The band gap, ionisation energy and surface energy of 8 films with (001) faces that contain hydrogen were computed with PBEsol. VASP 6.6.1 was used for all runs, and the table shows the results.

```json
[
  {"crystal": "YbH2(001)", "crystal structure": "Pnma", "film": "9.8 Å", "band gap (eV)": 2.5, "ionisation energy (eV)": 4.3, "surface energy (J/m²)": 0.962},
  {"crystal": "AlH3(001)", "crystal structure": "Pnnm", "film": "8.6 Å", "band gap (eV)": 2.1, "ionisation energy (eV)": 5.7, "surface energy (J/m²)": 0.915},
  {"crystal": "Li4HN(001)", "crystal structure": "I4_1/a", "film": "7.4 Å", "band gap (eV)": 1.0, "ionisation energy (eV)": 2.5, "surface energy (J/m²)": 0.872},
  {"crystal": "Cs3HF2(001)", "crystal structure": "Immm", "film": "6.4 Å", "band gap (eV)": 2.8, "ionisation energy (eV)": 3.6, "surface energy (J/m²)": 0.299},
  {"crystal": "NaH(001)", "crystal structure": "rock salt", "film": "16.8 Å", "band gap (eV)": 3.3, "ionisation energy (eV)": 4.1, "surface energy (J/m²)": 0.236},
  {"crystal": "Li2HIO(001)", "crystal structure": "Pnma", "film": "9.7 Å", "band gap (eV)": 3.8, "ionisation energy (eV)": 5.8, "surface energy (J/m²)": 0.223},
  {"crystal": "K2MgH2F2(001)", "crystal structure": "I4/mmm", "film": "19.9 Å", "band gap (eV)": 3.6, "ionisation energy (eV)": 4.3, "surface energy (J/m²)": 0.141},
  {"crystal": "Rb2CaH4(001)", "crystal structure": "I4/mmm", "film": "21.9 Å", "band gap (eV)": 3.0, "ionisation energy (eV)": 4.0, "surface energy (J/m²)": 0.141}
]
```

As a tendency, the surface energy is lower in crystals whose band gap is larger. YbH2(001) and Li4HN(001) go against this. YbH2(001) has a larger band gap (2.5 eV against 1.0 eV), yet its surface energy is higher (0.962 J/m² against 0.872 J/m²).